Calculated volume per atom and density of crystals of space group C2/m

Calculations with EAM in LAMMPS provided the volume per atom and density of 12 crystals of space group C2/m, which are summarized in the table below. Note on the table: the mean atomic mass follows from the formula and is not an output of the calculations.

```
crystal  volume per atom (Å³)  mean atomic mass (u)  density (g/cm³)
Au3Pd                    16.4                 174.3           17.646
W5Mo2                    15.9                 158.7           16.599
Ta5Ag3                   18.2                 153.5           13.977
MgPb                     25.9                 115.8            7.431
Ag2Pd                    16.1                 107.4           11.042
TiMo6                    15.9                  89.1            9.313
CuAg                     14.8                  85.7            9.598
CoNi4                    10.9                  58.7            8.908
CoNi5                    10.9                  58.7            8.914
Al3Ni                    13.9                  34.9            4.182
TiAl3                    16.4                  32.2            3.255
Mg                       22.7                  24.3            1.774
```

At the upper end of the density column stands Au3Pd with 17.646 g/cm³. At the lower end stands Mg with 1.774 g/cm³. When the crystals are compared pairwise, the one with the higher mean atomic mass mostly has the higher density too. Not every pair follows the rule. For MgPb the mean atomic mass is 115.8 u and for CuAg it is 85.7 u, yet the density of MgPb (7.431 g/cm³) is lower than that of CuAg (9.598 g/cm³). The heavier atoms of MgPb would by themselves make it denser than CuAg. However, its volume per atom of 25.9 Å³, compared with 14.8 Å³ for CuAg, is large enough that MgPb ends up less dense. Density is the ratio of mass to volume, so this accounts for the difference completely.